Calculated densities of states near the Fermi level of crystals of four elements

Using VASP at the TPSS level, the densities of states near the Fermi level were computed for 17 crystals of four elements, and the table below reports them. The structures used here were relaxed beforehand with r2SCAN, a separate method from the one used for the properties. The mean atomic mass is not a calculated result. It follows directly from the chemical formula.

| crystal | DOS within 0.2 eV of the Fermi level (states/eV per atom) | mean atomic mass (u) |
|---|---|---|
| GaIn3Sb2P2 (R3m) | 0.03 | 89.96 |
| Hf2MoCN2 (P-3m1) | 0.38 | 82.16 |
| HfTiSiGe (P2_1/m) | 0.39 | 81.77 |
| Al4Ni2PtIr (Pmm2) | 0.34 | 76.58 |
| Hf2TiCN2 (P-3m1) | 0.34 | 74.15 |
| Hf2TiNiSi4 (Pm) | 0.55 | 71.98 |
| ZrMoSiGe (Pmmm) | 0.55 | 71.97 |
| Zr2NiPtSi4 (Pm) | 0.54 | 68.57 |
| CoNiPtSi3 (Pmm2) | 0.54 | 66.16 |
| VWCN (P2/m) | 0.30 | 65.20 |
| CdGe2SnP4 (I-4) | 0.31 | 62.53 |
| ZrHfV2Si4 (Pmm2) | 0.48 | 60.49 |
| Ba2NbSnO6 (I4/m) | 0.18 | 58.23 |
| Ga3AsPN (P3m1) | 0.08 | 54.85 |
| ZrHfTi2N4 (P4/mmm) | 0.41 | 52.68 |
| Ti3Co3Si2Ge (P-6) | 0.75 | 49.91 |
| KZr2AlO6 (Fm-3m) | 0.46 | 34.45 |

No clear connection between the mean atomic mass and the density of states near the Fermi level can be seen in these results. Averaged over the 3 crystals that contain phosphorus, the density of states near the Fermi level is 0.14 states/eV per atom. For the rest of the table the mean is 0.44 states/eV per atom. Looking at the density of states near the Fermi level column, Ti3Co3Si2Ge stands at the top with 0.75 states/eV per atom, whereas GaIn3Sb2P2, at 0.03 states/eV per atom, has the lowest density of states near the Fermi level of the table.

It should be kept in mind that these results do not show whether the crystals can all be made, as some are purely theoretical.